The table covers 6 crystals of four elements. For each one it lists the birefringence, Young's modulus, electronic permittivity and elastic constant C12, as calculated in the unnamed code with PBEsol.

```
crystal    structure  birefringence, extraordinary less ordinary index  Young's modulus (GPa)  electronic relative permittivity  C12 (GPa)
BaSrZr2O6      Fm-3m                                             0.000                  241.7                              4.78       79.4
Ca2SiGeN4        I-4                                            -0.055                  168.4                              5.38       74.2
TiSnPb2O6      Fm-3m                                             0.000                  127.7                              7.19      116.3
GaAg2BS4         I-4                                            -0.076                   63.9                              7.85       75.5
KMg2InS4       I-42m                                            -0.048                   31.8                              4.67       42.6
Cs2LiLaF6      Fm-3m                                             0.000                   30.9                              2.50       31.5
```

The Young's modulus runs from 30.9 GPa for Cs2LiLaF6 up to 241.7 GPa for BaSrZr2O6. As a rule, the crystals with a higher elastic constant C12 also have a higher Young's modulus, though the rule is not strict. TiSnPb2O6 and BaSrZr2O6 run against this: TiSnPb2O6 has the higher elastic constant C12 (116.3 GPa against 79.4 GPa), yet its Young's modulus is lower (127.7 GPa against 241.7 GPa). A similar elastic constant C12 does not mean a similar Young's modulus. For Ca2SiGeN4 the values are 74.2 GPa and 168.4 GPa, for GaAg2BS4 they are 75.5 GPa and 63.9 GPa.